Table of formation energy, lattice parameter a, density and minimum optical phonon frequency for crystals of space group Fmmm that contain tungsten

This section records the formation energy, lattice parameter a, density and minimum optical phonon frequency calculated for 11 crystals of space group Fmmm that contain tungsten. All values came from PET-OMAD-S calculations carried out in UPET.

```
crystal  formation energy (eV/atom)  a (Å)  density (g/cm³)  min. optical phonon at Γ (cm⁻¹)
NbW2Si6                     -0.4851   4.56             8.47                            134.9
W2MoSi6                     -0.4973   4.52             8.74                            140.0
VW2Si6                      -0.4816   4.50             8.26                            139.4
Al3W2                        0.0432   3.38             9.79                             15.8
Ta3W2                       -0.0163   3.20            17.98                             50.0
TaW2                        -0.0448   3.18            18.67                            107.2
Ta2WMo2                     -0.0372   3.18            15.06                             65.4
AlW6                         0.0154   3.16            17.26                            -49.6
W2Mo3                        0.0000   3.14            14.05                             84.9
VW4                         -0.0325   3.13            17.17                             72.6
VW2                         -0.0530   3.10            15.59                            115.5
```

The formation energy and the minimum optical phonon frequency generally moved in opposite directions: a higher formation energy mostly went with a lower minimum optical phonon frequency. This tendency did not hold for W2Mo3 and Ta2WMo2. Although W2Mo3 had the higher formation energy (0.0000 eV/atom against -0.0372 eV/atom), its minimum optical phonon frequency of 84.9 cm⁻¹ was higher than the 65.4 cm⁻¹ of Ta2WMo2. A mean minimum optical phonon frequency of 138.1 cm⁻¹ was found for the 3 crystals that contain silicon, against 57.7 cm⁻¹ for the rest. The highest minimum optical phonon frequency in the table was that of W2MoSi6 (140.0 cm⁻¹), and the lowest was that of AlW6 (-49.6 cm⁻¹). Imaginary phonon frequencies were written as negative values in the table. A structure with one or more of them was taken as not stable in this form.